**Computed substitution energy, distance to the site's neighbours and change in volume per atom, vanadium-doped crystals that contain carbon**

The table lists the substitution energy, distance to the site's neighbours and change in volume per atom of 8 vanadium-doped crystals that contain carbon, calculated with MACE-MPA-0 in MACE.

| crystal | crystal structure | defect | substitution energy (eV) | mean distance to neighbours (Å) | change in volume (%) |
|---|---|---|---|---|---|
| HfTi3CN3 | R3m | V-doped, +4.5% biaxial strain in the (0001) plane, cell of 32 atoms | 1.587 | 2.20 | -0.3 |
| HfTi2CN2 | I4/mmm | V-doped, cell of 30 atoms | 1.589 | 2.19 | -0.4 |
| TiTaNbC3 | P3m1 | V-doped, cell of 24 atoms | 0.402 | 2.17 | -1.6 |
| Nb2C | CdI2 type | V-doped, cell of 27 atoms | 0.255 | 2.11 | -1.1 |
| TaNbC2 | P-6m2 | V-doped, cell of 32 atoms | 0.288 | 2.08 | -0.8 |
| Ti3AlC2 | P6_3/mmc | V-doped, cell of 48 atoms | 0.505 | 2.00 | -0.9 |
| TaSiC2 | P6_3mc | V-doped, cell of 32 atoms | -0.345 | 1.97 | -1.7 |
| Hf2Si3C5 | R3m | V-doped, cell of 30 atoms | -1.312 | 1.92 | -3.5 |

V-doped HfTi2CN2 has the highest substitution energy in the table, 1.589 eV, and V-doped Hf2Si3C5 the lowest, -1.312 eV. The substitution energy and the change in volume per atom tend to rise together. Where the substitution energy is higher, the change in volume per atom is mostly larger. The tendency does not hold for V-doped HfTi2CN2 and V-doped HfTi3CN3. Although V-doped HfTi2CN2 has the higher substitution energy, 1.589 eV against 1.587 eV, its change in volume per atom of -0.4 % is smaller than the -0.3 % of V-doped HfTi3CN3. The 4 crystals that contain titanium have a mean substitution energy of 1.021 eV. The others average -0.279 eV. The energies given are for neutral defects. Atoms added or removed are exchanged with the pure elements.